In this round I calculated band gaps for 8 crystals of space group P6_3/mmc using VASP with G0W0@PBE, and I list the values here. The starting point was a set of structures relaxed earlier with rev-vdW-DF2. Mean atomic masses follow from the formulas alone. They are not output of the calculations.

```
crystal	band gap (eV)	mean atomic mass (u)
BN	5.077	12
AlN	3.256	20
GaN	2.406	42
GaS	2.365	51
ZnO	1.819	41
WO2	1.730	72
WSe2	1.369	114
CrSe2	0.877	70
```

BN comes out with the largest band gap in the table, 5.077 eV, while the smallest band gap, 0.877 eV, belongs to CrSe2. As far as I can see, the band gap tends to run against the mean atomic mass: where the mean atomic mass is higher, the band gap is usually smaller.

I note an exception in GaN compared with ZnO: its mean atomic mass is higher (42 u versus 41 u), while its band gap is larger (2.406 eV versus 1.819 eV). Among the crystals that contain nitrogen, 3 in all, the band gap averages 3.580 eV, against 1.632 eV for the others. For the series BN 5.077 eV, AlN 3.256 eV, GaN 2.406 eV, in which a single element moves down its group, each step gives a smaller value of band gap.